# Results for crystals that contain chlorine: formation energy, density and volume per atom

Calculated values of formation energy, density and volume per atom follow for 15 crystals that contain chlorine. Method: SevenNet-l3i5+D3(BJ). Program: SevenNet 0.13.0. Note on the mass column: it is taken from the formula and was not calculated.

| crystal | formation energy (eV/atom) | density (g/cm³) | mean atomic mass (u) | volume per atom (Å³) |
|---|---|---|---|---|
| Li3AgCl4 (R-3m) | -1.5891 | 3.2 | 33.81 | 17.3 |
| ScNbCl8 (P2) | -1.6393 | 2.6 | 42.15 | 26.6 |
| Zn2PCl (P3m1) | -0.4367 | 3.6 | 49.30 | 22.5 |
| HfTiCl8 (P2) | -1.8095 | 3.3 | 51.00 | 25.9 |
| Ba3SrCl4F4 (I4mm) | -3.4206 | 4.4 | 59.78 | 22.6 |
| CuAgCl2 (P3m1) | -0.4097 | 4.6 | 60.58 | 21.8 |
| CdCl2 (P-3m1) | -1.2019 | 4.1 | 61.10 | 24.8 |
| CsRbClF (P4mm) | -2.3861 | 3.3 | 68.21 | 33.9 |
| BaSrIClF2 (Pm) | -3.2467 | 4.7 | 70.88 | 25.1 |
| CuBiSCl2 (Cmcm) | -0.7030 | 5.9 | 75.10 | 21.1 |
| Hf2PS2Cl (Pm) | -1.4252 | 6.1 | 81.25 | 22.0 |
| Cs2NaLaBr4Cl2 (I4/mmm) | -2.1617 | 3.7 | 81.82 | 36.6 |
| AgBiTeCl2 (Cmcm) | -0.5674 | 6.1 | 103.07 | 27.8 |
| Cs2HfI3Cl3 (R3m) | -1.8660 | 4.4 | 103.48 | 38.9 |
| BiTeCl (P6_3mc) | -0.6444 | 6.4 | 124.01 | 32.3 |

Crystals with a higher mean atomic mass mostly have a higher density as well. Cs2NaLaBr4Cl2 and CuAgCl2 do not fit. With 81.82 u against 60.58 u, Cs2NaLaBr4Cl2 has the higher mean atomic mass. Its density, 3.7 g/cm³, is nonetheless lower than that of CuAgCl2, 4.6 g/cm³. Cs2NaLaBr4Cl2 is less dense than CuAgCl2 although its atoms are heavier. The reason is volume: 36.6 Å³ per atom for Cs2NaLaBr4Cl2, against 21.8 Å³ for CuAgCl2. Density is mean atomic mass over volume per atom. The same kind of exception occurs for Cs2HfI3Cl3 and CuBiSCl2. Cs2HfI3Cl3 has the higher mean atomic mass, 103.48 u compared with 75.10 u. Its density, however, is lower, 4.4 g/cm³ compared with 5.9 g/cm³. The volume per atom of Cs2HfI3Cl3 is 38.9 Å³. For CuBiSCl2 it is 21.1 Å³. This is why Cs2HfI3Cl3 is less dense, even with heavier atoms. Density equals mean atomic mass divided by volume per atom. The density of BiTeCl is the highest in the set (6.4 g/cm³). The density of ScNbCl8 is the lowest (2.6 g/cm³). The 3 crystals that contain bismuth have a mean density of 6.1 g/cm³. The others average 4.0 g/cm³.